**Computed outward shift of the neighbours, defect formation energy and maximum shift of a host atom: titanium vacancies**

For 16 titanium vacancies, the outward shift of the neighbours, defect formation energy and maximum shift of a host atom were calculated with MACE-MPA-0. The calculations were run in MACE 0.3.16, and the results are collected in the table.

| crystal | crystal structure | defect | mean outward shift of neighbours (Å) | defect formation energy (eV) | max. shift of a host atom (Å) |
|---|---|---|---|---|---|
| TiSiO4 | C2/m | Ti vacancy, cell of 35 atoms | 0.23 | 10.93 | 1.53 |
| HfTiO4 | Pmn2_1 | Ti vacancy, cell of 23 atoms | 0.43 | 14.93 | 1.25 |
| TiO2 | Pbcn | Ti vacancy, cell of 23 atoms | 0.24 | 4.77 | 0.41 |
| BaTiO3 | R3m | Ti vacancy, +1.2% biaxial strain in the (0001) plane, cell of 34 atoms | 0.33 | 13.05 | 0.34 |
| Ba2TiPbO6 | P4mm | Ti vacancy, cell of 39 atoms | 0.19 | 13.88 | 0.30 |
| TiBeB | P-6m2 | Ti vacancy, cell of 23 atoms | -0.04 | 4.69 | 0.23 |
| TiTaO4 | Cmmm | Ti vacancy, cell of 23 atoms | 0.17 | 3.41 | 0.22 |
| TiPdSi2 | Pmc2_1 | Ti vacancy, cell of 31 atoms | -0.11 | 1.85 | 0.22 |
| TiTaN2 | P-3m1 | Ti vacancy, cell of 35 atoms | 0.09 | 2.31 | 0.19 |
| HfTiSi4 | Amm2 | Ti vacancy, cell of 29 atoms | -0.09 | 3.29 | 0.16 |
| Ti4Co7Ge6 | Im-3m | Ti vacancy, cell of 33 atoms | -0.03 | 2.72 | 0.13 |
| Zr3Hf2TiN6 | P3m1 | Ti vacancy, cell of 47 atoms | 0.10 | 2.94 | 0.11 |
| Ti4HgPbC2 | P-6m2 | Ti vacancy (site 1 of 2), cell of 31 atoms | 0.09 | 3.47 | 0.09 |
| Ti4C3N | R-3m | Ti vacancy (next to 3 C and 3 N), cell of 31 atoms | 0.08 | 6.44 | 0.09 |
| Ti3TaAl8 | Imm2 | Ti vacancy (site 3 of 3), cell of 23 atoms | -0.02 | 1.99 | 0.07 |
| YTiGe | P4/nmm | Ti vacancy, cell of 23 atoms | -0.02 | 1.74 | 0.06 |

Among the listed crystals, the outward shift of the neighbours is largest for the Ti vacancy in HfTiO4, at 0.43 Å, and smallest for the Ti vacancy in TiPdSi2, at -0.11 Å. When the crystals are compared by defect formation energy, those with the higher values are mostly found to have a larger outward shift of the neighbours too. This does not hold for every pair. The Ti vacancy in TiBeB has a higher defect formation energy than the Ti vacancy in TiTaN2 (4.69 eV against 2.31 eV), but a smaller outward shift of the neighbours (-0.04 Å against 0.09 Å). Although the defect formation energy is nearly the same for the Ti vacancy in TiO2 (4.77 eV) and the Ti vacancy in TiBeB (4.69 eV), their outward shift of the neighbours is not: 0.24 Å for the Ti vacancy in TiO2, -0.04 Å for the Ti vacancy in TiBeB. The defects are neutral, and their energies refer to atoms exchanged with the pure elements.